The values in the table are computed ones: the work function and density of states near the Fermi level of 13 films that contain silicon, from revPBE runs in SIESTA. Before these calculations, the structures had already been relaxed with PBEsol.

```
crystal         crystal structure                     film  work function (eV)  DOS within 0.2 eV of the Fermi level (states/eV per atom)
Si4GeC3(010)                   Cm                    4.8 Å               4.804                                                       0.33
NiPtSi2(110)                 P4mm                    6.9 Å               4.723                                                       0.28
Pt2SiGe(010)               P2_1/m                    5.5 Å               4.557                                                       0.45
Pd2Si(10-10)                P-62m                   11.2 Å               4.465                                                       0.26
NiSi2(111)                      –  12 Å, Si at the surface               4.391                                                       0.30
Ni2Si(100)                   Pnma                    9.8 Å               4.347                                                       0.49
Rh3Si2(0001)                P-3m1                   15.1 Å               4.337                                                       0.45
TaWMo2Si8(010)               Cmm2                    3.9 Å               4.330                                                       1.07
Pd2SiGe(100)               Pmn2_1                    6.9 Å               4.318                                                       0.36
CoNiSiGe(100)                P2_1                   13.5 Å               4.318                                                       0.53
NiSi(001)                    Pnma                    8.3 Å               4.187                                                       0.48
TiVSi2Ge2(100)                 C2                    6.3 Å               3.995                                                       0.68
TiSiGe(001)                  P2/c                    8.4 Å               3.642                                                       0.56
```

Sorted from the highest density of states near the Fermi level to the lowest density of states near the Fermi level, the list starts with TaWMo2Si8(010) at 1.07 states/eV per atom and ends with Pd2Si(10-10) at 0.26 states/eV per atom. The work function and the density of states near the Fermi level broadly run against each other here. Where the work function is larger, the density of states near the Fermi level is mostly lower. The tendency does not hold for Ni2Si(100) and Pd2SiGe(100). The work function of Ni2Si(100) is larger, 4.347 eV compared with 4.318 eV, but its density of states near the Fermi level, 0.49 states/eV per atom, is higher than that of Pd2SiGe(100), 0.36 states/eV per atom.